Here we collect the band gaps of 15 crystals of four elements. The values come from calculations with HSE06, run in VASP. These calculations start from structures relaxed beforehand with r2SCAN. The formula alone gives the mean atomic mass. No calculation is needed for it.

\begin{tabular}{lrr}
\hline
crystal & mean atomic mass (u) & band gap (eV) \\
\hline
GaInCu2O4 (Imm2) & 47.0 & 1.91 \\
AlIn2SbAs2 (Cm) & 88.0 & 0.78 \\
BaYSe2F (P4/mmm) & 80.6 & 2.40 \\
Sr2MgWO6 (Fm-3m) & 47.9 & 4.11 \\
Ba2ZrPbO6 (I4/m) & 66.9 & 3.70 \\
Sr2HfRuO6 (I4/m) & 55.1 & 0.00 \\
SrAl2PbO6 (I-42m) & 44.5 & 1.07 \\
NaLaTi2O6 (Fm-3m) & 35.4 & 3.22 \\
Al2GaInSb4 (P1) & 90.7 & 1.08 \\
ScGa2In3N6 (C2) & 51.1 & 1.95 \\
Sc6AlInN8 (P2) & 32.7 & 1.83 \\
NbWSi2C4 (P3m1) & 47.6 & 0.00 \\
HfNb2MoC4 (C2/m) & 63.5 & 0.00 \\
Ti2CoIrSb2 (P-4m2) & 98.4 & 1.11 \\
Y3AgAs2Te2 (P-4m2) & 97.5 & 1.68 \\
\hline
\end{tabular}

The mean atomic mass and the band gap appear unrelated in this table. The mean atomic mass of Sr2MgWO6 (47.9 u) is close to that of NbWSi2C4 (47.6 u). The band gap is not. It is 4.11 eV for Sr2MgWO6 and 0.00 eV for NbWSi2C4.